For 14 crystals that contain oxygen, the following table gives the formation energy, Young's modulus, static permittivity and bulk modulus as calculated with PBEsol in VASP 6.6.1.

```
crystal      structure  formation energy (eV/atom)  Young's modulus (GPa)  static relative permittivity  bulk modulus (GPa)
BaMgAg2P2O8      P-3m1                       −2.17                     94                            15                 100
Y2VAsO8          I-4m2                       −2.80                    143                            11                 137
ScAlBi2O6        P-6m2                       −2.19                    132                            38                 156
SrZrO3            Pnma                       −3.42                    222                            36                 161
ScNbGe2O8        I-4m2                       −2.41                    225                            19                 207
AlInB2O6           R-3                       −2.49                    255                             9                 190
MgHfO3             R32                       −3.27                    202                            15                 166
YAl3O6             R-3                       −3.25                    246                            11                 170
YCuO2             R-3m                       −2.45                     98                            11                 128
ScGa2InO6         P3m1                       −2.19                    153                            21                 179
CsCdCO3F         P-6m2                       −1.73                     52                            17                  60
Mg4SiGeO8        F-43m                       −2.66                    272                             8                 176
CsAlC2O6           R-3                       −2.02                     83                             6                  64
Hf2GeSnO8         Immm                       −2.67                    263                            19                 215
```

The Young's modulus and the bulk modulus mostly go up together in this table: a higher Young's modulus usually comes with a higher bulk modulus. Not all crystals follow this pattern. The Young's modulus is higher for Mg4SiGeO8 (272 GPa) than for ScNbGe2O8 (225 GPa), whereas the bulk modulus of Mg4SiGeO8 (176 GPa) is lower than that of ScNbGe2O8 (207 GPa). Comparing SrZrO3 with ScGa2InO6 gives a further exception. Although SrZrO3 has the higher Young's modulus of the two (222 GPa versus 153 GPa), its bulk modulus is lower: 161 GPa for SrZrO3 and 179 GPa for ScGa2InO6. On average, the Young's modulus is 253 GPa for the 3 crystals that contain germanium and 153 GPa for the rest. Looking down the Young's modulus column, the largest value belongs to Mg4SiGeO8 (272 GPa) and the smallest to CsCdCO3F (52 GPa).